Density, density of states near the Fermi level and band gap across crystals that contain calcium

The table below collects the density, density of states near the Fermi level and band gap for 7 crystals that contain calcium, computed with TPSS in VASP. The mean atomic mass column isn't a calculated result, since it simply follows from the formula.

```
crystal,structure,mean atomic mass (u),density (g/cm³),DOS within 0.2 eV of the Fermi level (states/eV per atom),band gap (eV)
CaAl2,cubic Laves,31.3,2.460,0.5,0.0
CaRu2Ge2,I4/mmm,77.5,7.081,0.5,0.0
CaSn2Sb2,P-3m1,104.2,5.367,0.5,0.0
CaPt2,cubic Laves,143.4,12.659,0.7,0.0
CaGa2,P6/mmm,59.8,4.379,0.5,0.0
CaRu2As2,I4/mmm,78.4,7.165,0.3,0.0
CaZn2Sb2,P-3m1,82.9,5.446,0.0,0.0
```

- Broadly, crystals with a higher mean atomic mass also have a higher density, though not every pair follows this.
- Not every pair fits. With 104.2 u, CaSn2Sb2 has a higher mean atomic mass than CaRu2Ge2 (77.5 u), and still its density of 5.367 g/cm³ is lower than that of CaRu2Ge2, 7.081 g/cm³.
- Even with heavier atoms, CaSn2Sb2 comes out less dense than CaRu2Ge2. Its atoms take up more room (32.24 Å³ against 18.17 Å³), and with density being mean atomic mass over volume per atom, that is what does it.